# Lead-doped crystals, calculated substitution energy, distance to the site's neighbours and change in volume per atom

We calculated substitution energy, distance to the site's neighbours and change in volume per atom for 8 lead-doped crystals with PET-OMAD-S, using UPET. The table gives the results.

```json
[
  {"crystal": "In2Pt", "crystal structure": "antifluorite", "defect": "Pb-doped, cell of 24 atoms", "substitution energy (eV)": 0.571, "mean distance to neighbours (Å)": 2.805, "change in volume (%)": 0.895},
  {"crystal": "TaNbN2", "crystal structure": "Pmma", "defect": "Pb-doped, cell of 32 atoms", "substitution energy (eV)": 6.038, "mean distance to neighbours (Å)": 2.388, "change in volume (%)": 2.843},
  {"crystal": "InNi", "crystal structure": "P6/mmm", "defect": "Pb-doped, cell of 36 atoms", "substitution energy (eV)": 0.521, "mean distance to neighbours (Å)": 2.621, "change in volume (%)": 0.399},
  {"crystal": "AlIn2As3", "crystal structure": "Imm2", "defect": "Pb-doped, cell of 30 atoms", "substitution energy (eV)": 1.520, "mean distance to neighbours (Å)": 2.738, "change in volume (%)": 2.428},
  {"crystal": "Al2Ga3SbAs4", "crystal structure": "R3m", "defect": "Pb-doped, cell of 30 atoms", "substitution energy (eV)": 1.381, "mean distance to neighbours (Å)": 2.730, "change in volume (%)": 2.447},
  {"crystal": "Sb4Te3S3", "crystal structure": "P1", "defect": "Pb-doped, cell of 30 atoms", "substitution energy (eV)": -0.483, "mean distance to neighbours (Å)": 3.052, "change in volume (%)": 0.973},
  {"crystal": "LiInO", "crystal structure": "Cmmm", "defect": "Pb-doped, −0.8% biaxial strain in the (110) plane, cell of 24 atoms", "substitution energy (eV)": 0.425, "mean distance to neighbours (Å)": 2.296, "change in volume (%)": 1.339},
  {"crystal": "Ti3AlC", "crystal structure": "Pm-3m", "defect": "Pb-doped, cell of 40 atoms", "substitution energy (eV)": 0.336, "mean distance to neighbours (Å)": 2.996, "change in volume (%)": 0.750}
]
```

The substitution energy is highest for Pb-doped TaNbN2, at 6.038 eV, and lowest for Pb-doped Sb4Te3S3, at -0.483 eV. Where the substitution energy is higher, the change in volume per atom is mostly larger as well. The trend does not hold for Pb-doped InNi and Pb-doped Sb4Te3S3. With 0.521 eV against -0.483 eV, the substitution energy of Pb-doped InNi is higher, while its change in volume per atom, 0.399 % against 0.973 %, is smaller. Defect energies are for neutral defects, with atoms exchanged with the pure elements.